The table holds calculated work function and mean nearest-neighbour distance for 11 films with (11-20) faces that contain carbon. The method was PBE, and the program was VASP.

```
crystal            crystal structure                    film  work function (eV)  mean nearest-neighbour distance (Å)
ZrWC(11-20)                     P3m1                   6.3 Å               3.249                                2.105
Zr2Hf3W5C5(11-20)                  –  8 Å, Zr at the surface               3.320                                2.116
ZrTiC2(11-20)                   R-3m                   4.8 Å               3.681                                2.173
Ta3Nb2C5(11-20)                    –  8 Å, Nb at the surface               3.719                                2.155
HfNbC2(11-20)                   R-3m                   4.8 Å               3.761                                2.198
NbMoCN(11-20)                   P3m1                   4.4 Å               3.999                                2.091
AlWCN(11-20)                    P3m1                   7.8 Å               4.172                                1.928
TaNbCN(11-20)                   P3m1                   6.0 Å               4.183                                2.112
VWCN(11-20)                      R3m                   6.1 Å               4.348                                1.949
MoSiC2(11-20)                 P6_3mc                   6.2 Å               4.697                                1.875
Ga2CO(11-20)                    P3m1                  10.0 Å               4.938                                1.947
```

The work function and the mean nearest-neighbour distance mostly move in opposite ways. A crystal with a larger work function usually has a smaller mean nearest-neighbour distance. HfNbC2(11-20) has a larger work function than ZrWC(11-20) (3.761 eV against 3.249 eV). Yet its mean nearest-neighbour distance is larger: 2.198 Å against 2.105 Å.